## Point defects in crystals that contain aluminium: distance to the site's neighbours, substitution energy and change in volume per atom

This entry covers 8 point defects in crystals that contain aluminium. Their distance to the site's neighbours, substitution energy and change in volume per atom were calculated with PBEsol, using VASP.

| crystal | crystal structure | defect | mean distance to neighbours (Å) | substitution energy (eV) | change in volume (%) |
|---|---|---|---|---|---|
| AlGaIn2As4 | R3m | Pb-doped, cell of 32 atoms | 2.75 | 1.29 | 2.664 |
| NbAl6W | Cmmm | Sn-doped, cell of 32 atoms | 2.87 | 1.60 | 1.668 |
| AlPt3 | P4/mbm | Pd-doped, cell of 32 atoms | 2.72 | 0.07 | −0.105 |
| Hf4Al3 | P6/mmm | Zn-doped, cell of 28 atoms | 2.89 | 0.28 | −0.556 |
| ScAlO3 | R32 | Ti-doped, cell of 40 atoms | 2.04 | 1.83 | −0.715 |
| Al4Bi2O9 | Pbam | Cd-doped, cell of 30 atoms | 2.25 | 2.66 | −0.851 |
| Al4As3P | R3m | Si-doped, +3% biaxial strain in the (0001) plane, cell of 32 atoms | 2.40 | 1.63 | −0.883 |
| Zn3Al2S6 | R3 | N-doped, cell of 33 atoms | 1.91 | 2.81 | −1.762 |

Where the substitution energy is higher, the change in volume per atom is mostly smaller. Compare Pb-doped AlGaIn2As4 with Pd-doped AlPt3. The substitution energy of Pb-doped AlGaIn2As4 is higher, at 1.29 eV versus 0.07 eV. Its change in volume per atom, at 2.664 % versus −0.105 %, is larger all the same.

The substitution energy hardly separates Sn-doped NbAl6W (1.60 eV) from Si-doped Al4As3P (1.63 eV). The change in volume per atom does, with 1.668 % against −0.883 %. The change in volume per atom is largest for Pb-doped AlGaIn2As4, with 2.664 %. It is smallest for N-doped Zn3Al2S6, with −1.762 %. Defect energies refer to neutral defects. The reference for added or removed atoms is the pure elements.